## Crystals of space group I-4: formation energy, mean nearest-neighbour distance and minimum direct gap

For 18 crystals of space group I-4 we now have formation energy, mean nearest-neighbour distance and minimum direct gap, calculated at the PBE level in Quantum ESPRESSO. They are all in the table.

```
crystal     formation energy (eV/atom)  mean nearest-neighbour distance (Å)  minimum direct gap (eV)
ZrHfSi2O8                        -3.08                                 1.75                      4.5
CaHfTiPbO6                       -2.81                                 2.11                      2.7
Hf2SiGeO8                        -2.80                                 1.79                      4.7
SiO2                             -2.80                                 1.62                      5.7
ZrHfGe2O8                        -2.55                                 1.85                      4.0
Zn2WMoO8                         -1.77                                 1.82                      3.0
LiPbBO4                          -1.67                                 1.65                      1.7
VBi2AsO8                         -1.60                                 1.86                      2.5
La4MgHgSe8                       -1.57                                 2.86                      0.5
AlNO4                            -0.99                                 1.45                      6.2
ZrSi5N8                          -0.95                                 1.77                      3.3
MgZnCd2S4                        -0.88                                 2.43                      1.7
AlGaCu2S4                        -0.70                                 2.30                      1.1
KIn2AgS4                         -0.64                                 2.58                      1.0
Al2CdTe4                         -0.47                                 2.69                      1.6
Ga5As4P                          -0.37                                 2.44                      0.4
GaPSe4                           -0.29                                 2.28                      1.8
Au2GePbSe4                       -0.13                                 2.56                      0.7
```

Mean nearest-neighbour distance and minimum direct gap tend to move in opposite directions here: where the mean nearest-neighbour distance is larger, the minimum direct gap is mostly smaller. Compare ZrHfGe2O8 with LiPbBO4: mean nearest-neighbour distance is 1.85 Å and 1.65 Å, minimum direct gap is 4.0 eV and 1.7 eV. So ZrHfGe2O8 has the larger mean nearest-neighbour distance but the larger minimum direct gap. Al2CdTe4 also goes against the trend when compared with Ga5As4P. It has the larger mean nearest-neighbour distance, 2.69 Å to 2.44 Å, and still its minimum direct gap of 1.6 eV is larger than the 0.4 eV found for Ga5As4P. The minimum direct gap of AlNO4 is largest in the table at 6.2 eV, while that of Ga5As4P is smallest at 0.4 eV. If we group the 9 crystals that contain oxygen on their own, their minimum direct gap averages 3.9 eV. The others average 1.3 eV. For SiO2 and LiPbBO4 the mean nearest-neighbour distance is close, 1.62 Å against 1.65 Å. The minimum direct gap is not: 5.7 eV against 1.7 eV.